**Calculated Young's modulus and bulk modulus for crystals of space group I-4m2 that contain sulfur**

Calculations with PBEsol in VASP were carried out for 6 crystals of space group I-4m2 that contain sulfur, and the resulting Young's modulus and bulk modulus are collected in the table.

| crystal | Young's modulus (GPa) | bulk modulus (GPa) |
|---|---|---|
| Ga2CuAsS2 | 98.1 | 79.0 |
| Zn3Te2S | 68.6 | 57.6 |
| Hg5SeS4 | 42.0 | 58.2 |
| Mg2HgSe2S | 41.6 | 51.6 |
| Cd3Te2S | 39.9 | 47.0 |
| Hg3Te2S | 36.7 | 46.5 |

In terms of bulk modulus, Ga2CuAsS2 comes out on top with 79.0 GPa, and Hg3Te2S at the bottom with 46.5 GPa. Bulk modulus and Young's modulus follow each other loosely: the crystals with a higher bulk modulus are mostly those with a higher Young's modulus. Exceptions exist, such as Hg5SeS4 compared with Zn3Te2S. The bulk modulus of Hg5SeS4 (58.2 GPa) is higher than that of Zn3Te2S (57.6 GPa), but its Young's modulus (42.0 GPa) is lower than 68.6 GPa. The mean bulk modulus is 50.4 GPa for the 3 crystals that contain tellurium and 62.9 GPa for all others in the table. A steady decrease in bulk modulus is seen when one element is replaced by the next one down its group: Zn3Te2S 57.6 GPa, Cd3Te2S 47.0 GPa, Hg3Te2S 46.5 GPa. A pair with nearly identical bulk modulus is Zn3Te2S and Hg5SeS4, at 57.6 GPa and 58.2 GPa. Their values of Young's modulus, 68.6 GPa and 42.0 GPa, are quite different.